## Comparison of elastic constant C44, density and formation energy across crystals that contain caesium

Listed below are the elastic constant C44, density and formation energy of 7 crystals that contain caesium. None of the values is taken from experiment: each was calculated with PBEsol, with GPAW used for the runs.

| crystal | C44 (GPa) | density (g/cm³) | formation energy (eV/atom) |
|---|---|---|---|
| Cs2ReCl6 (Fm-3m) | 8 | 4.167 | −1.415 |
| Cs2S (P6_3/mmc) | 11 | 4.531 | −1.014 |
| CsCdI3 (cubic perovskite) | 9 | 5.083 | −1.133 |
| CsCdBr3 (cubic perovskite) | 11 | 4.901 | −1.386 |
| CsLuF4 (R-3m) | 27 | 6.064 | −3.584 |
| CsBaI3 (cubic perovskite) | 1 | 3.687 | −1.813 |
| Cs2Te (P6_3/mmc) | 7 | 4.731 | −1.003 |

At one end of the range lies CsLuF4, whose elastic constant C44 of 27 GPa is the highest in the table. At the other end lies CsBaI3, with 1 GPa. If the crystals are compared pairwise, the one with the higher density mostly also has the higher elastic constant C44. An exception to this is found in CsCdI3 and Cs2S. The density of CsCdI3 is higher (5.083 g/cm³ against 4.531 g/cm³), yet its elastic constant C44 is lower, at 9 GPa compared with 11 GPa.